On the band gaps of crystals of space group Pnma

For 10 crystals of space group Pnma, the band gaps were calculated with LAK using VASP 6.6.1, and the results are given in the following table. Prior to these calculations, r2SCAN had been used to relax the crystal structures. No calculation was needed for the mean atomic mass, which was derived from the formula of each crystal.

```
crystal  mean atomic mass (u)  band gap (eV)
MgGeO3                   29.0          4.194
BaO2                     56.4          4.102
TiO2                     26.6          3.733
Y2O3                     45.2          3.466
Ba2CdS3                  80.5          2.831
TlAgSe                  130.4          1.143
NbTlS3                   78.7          0.829
FeB2                     25.8          0.593
MgCuP                    39.6          0.261
Cr3C                     42.0          0.000
```

Knowing the band gap of a crystal in this table gave little indication of its mean atomic mass. Of the crystals in the table, MgGeO3 had the largest band gap, at 4.194 eV, and Cr3C the smallest, at 0.000 eV.